### Computed defect formation energy and gap between filled and empty levels across point defects in crystals that contain silicon

What follows is a table of defect formation energy and gap between filled and empty levels for 10 point defects in crystals that contain silicon, computed with PBE in ABINIT 10.8.3.

```json
[
  {"crystal": "Mg2SiGeO6", "crystal structure": "R3", "defect": "O vacancy (site 2 of 2), cell of 39 atoms", "defect formation energy (eV)": 4.74, "gap between filled and empty levels (eV)": 3.267},
  {"crystal": "Ge2SiN4", "crystal structure": "Cc", "defect": "Ge-on-Si antisite, cell of 28 atoms", "defect formation energy (eV)": 2.20, "gap between filled and empty levels (eV)": 2.179},
  {"crystal": "SiC", "crystal structure": "P6_3mc", "defect": "C-on-Si antisite (site 1 of 2), +4.5% biaxial strain in the (0001) plane, cell of 32 atoms", "defect formation energy (eV)": 5.05, "gap between filled and empty levels (eV)": 1.666},
  {"crystal": "SiGe4SnN8", "crystal structure": "C2/m", "defect": "Si-on-Ge antisite (4-fold site), cell of 28 atoms", "defect formation energy (eV)": -1.60, "gap between filled and empty levels (eV)": 1.258},
  {"crystal": "SiGe5N8", "crystal structure": "I-4", "defect": "Si interstitial, cell of 29 atoms", "defect formation energy (eV)": 5.71, "gap between filled and empty levels (eV)": 1.097},
  {"crystal": "SiC2", "crystal structure": "P3m1", "defect": "C vacancy (site 1 of 4), −1.2% biaxial strain in the (0001) plane, cell of 23 atoms", "defect formation energy (eV)": 1.83, "gap between filled and empty levels (eV)": 0.241},
  {"crystal": "Si", "crystal structure": "diamond", "defect": "Si vacancy, cell of 31 atoms", "defect formation energy (eV)": 3.77, "gap between filled and empty levels (eV)": 0.000},
  {"crystal": "SiSn7", "crystal structure": "P-43m", "defect": "Si vacancy, cell of 31 atoms", "defect formation energy (eV)": 1.17, "gap between filled and empty levels (eV)": 0.000},
  {"crystal": "HfSiSe", "crystal structure": "P4/nmm", "defect": "Se vacancy, cell of 23 atoms", "defect formation energy (eV)": 3.64, "gap between filled and empty levels (eV)": 0.000},
  {"crystal": "ZnSiH6", "crystal structure": "Imma", "defect": "Zn vacancy, cell of 31 atoms", "defect formation energy (eV)": 2.72, "gap between filled and empty levels (eV)": 0.000}
]
```

Defect formation energy and gap between filled and empty levels show no clear relation here. The 4 crystals that contain germanium have a mean gap between filled and empty levels of 1.950 eV, the others one of 0.318 eV.

Defect energies are for the neutral state, taking the pure elements as the source and sink of atoms.